Comparing crystals of space group I-4m2 by mean nearest-neighbour distance and maximum atomic spin moment

Using PBE in VASP 6.6.1, we calculated the mean nearest-neighbour distance and maximum atomic spin moment of 7 crystals of space group I-4m2, and the results are collected in the table below. The mean atomic mass is given by the formula of each crystal, not by the calculations.

```
crystal    mean atomic mass (u)  mean nearest-neighbour distance (Å)  max. spin moment of an atom (μB)
BaFeHgAs2                   109                                 2.83                              2.90
TiMnN                        39                                 2.01                              2.82
Zn4CuO5                      41                                 2.00                              0.58
CeCuAgGe2                    91                                 2.67                              0.76
NiO                          37                                 1.94                              1.15
CaFeCoSb2                    80                                 2.68                              1.70
ErNbO4                       54                                 2.02                              2.87
```

On the whole, crystals with a higher mean atomic mass also have a larger mean nearest-neighbour distance, though the rule is not strict. The trend is not without exceptions. The mean atomic mass of Zn4CuO5 is higher than that of TiMnN, 41 u compared with 39 u, but the mean nearest-neighbour distance of Zn4CuO5 is smaller: 2.00 Å against 2.01 Å. BaFeHgAs2 has the largest mean nearest-neighbour distance in the table, 2.83 Å, and NiO the smallest mean nearest-neighbour distance, 1.94 Å.